## Calculated change in volume per atom and distance to the site's neighbours for point defects in crystals that contain niobium

Using MACE 0.3.16 and MACE-MPA-0, the change in volume per atom and distance to the site's neighbours were calculated for 12 point defects in crystals that contain niobium, as listed in the table below.

```
crystal     crystal structure                                           defect  change in volume (%)  mean distance to neighbours (Å)
NbSn2                    Fddd                                         4.17% Sb                 -0.15                             3.40
CaNbPd6                P4/mmm                       La-doped, cell of 32 atoms                  1.04                             2.97
TaNbWSi6                   P2                       Ge-doped, cell of 36 atoms                  0.48                             2.84
TiNbRu2                P4/mmm  12.5% Ag, +1% biaxial strain in the (001) plane                  0.25                             2.83
TaNbCo6                P4/mmm                       Zr-doped, cell of 32 atoms                  1.03                             2.63
Zr3Ti4NbN8                 Pm                                          6.25% S                  3.30                             2.43
TaNb5N6                   R32                                            5% Bi                  1.46                             2.39
TaNbN2                 Cmc2_1                       Hf-doped, cell of 32 atoms                  0.50                             2.25
NbVO4                 P-42_1m                                          12.5% H                  3.93                             2.22
Ta4NbC5                  C2/m                       Ti-doped, cell of 30 atoms                 -0.62                             2.22
Li2NbAsO6                  R3                       Mo-doped, cell of 40 atoms                  0.00                             1.96
Y2TaNbO8                   P2                                          6.25% N                  0.80                             1.84
```

No clear link between the distance to the site's neighbours and the change in volume per atom shows up in these results. With a distance to the site's neighbours of 2.25 Å, Hf-doped TaNbN2 is very close to NbVO4 with 12.5% H at 2.22 Å. In change in volume per atom, however, the two are well apart, at 0.50 % and 3.93 %.